Using the unnamed code, the minimum direct gap and electron affinity were calculated at the r2SCAN level for 9 films that contain magnesium, and the values are summarised in the following table.

| crystal | crystal structure | film | minimum direct gap (eV) | electron affinity (eV) |
|---|---|---|---|---|
| ScAlMgO4(11-20) | R3m | 4.9 Å | 4.0 | 1.67 |
| MgZn2Te3(100) | Imm2 | 4.4 Å | 3.1 | 2.74 |
| Mg4Se3S(11-20) | P-6m2 | 8.9 Å | 2.9 | 2.78 |
| MgZnSeS(11-20) | P3m1 | 12.1 Å | 3.0 | 3.29 |
| MgMoN2(11-20) | P6_3/mmc | 7.2 Å | 0.2 | 3.42 |
| Mg2CdSe3(010) | Cc | 6.3 Å | 2.8 | 3.44 |
| Mg2TeS(10-10) | – | 7 Å, S at the surface | 2.0 | 3.57 |
| MgTe(10-10) | NiAs type | 14.5 Å | 2.0 | 4.20 |
| Mg2SbN3(110) | Cmc2_1 | 5.1 Å | 1.1 | 4.26 |

Of the crystals considered, ScAlMgO4(11-20) has the largest minimum direct gap, at 4.0 eV, whereas MgMoN2(11-20), at 0.2 eV, has the smallest. In general, the minimum direct gap tends to be smaller where the electron affinity is larger. MgTe(10-10) and MgMoN2(11-20) depart from this pattern: with 4.20 eV against 3.42 eV, MgTe(10-10) has the larger electron affinity, yet its minimum direct gap of 2.0 eV is larger than the 0.2 eV found for MgMoN2(11-20).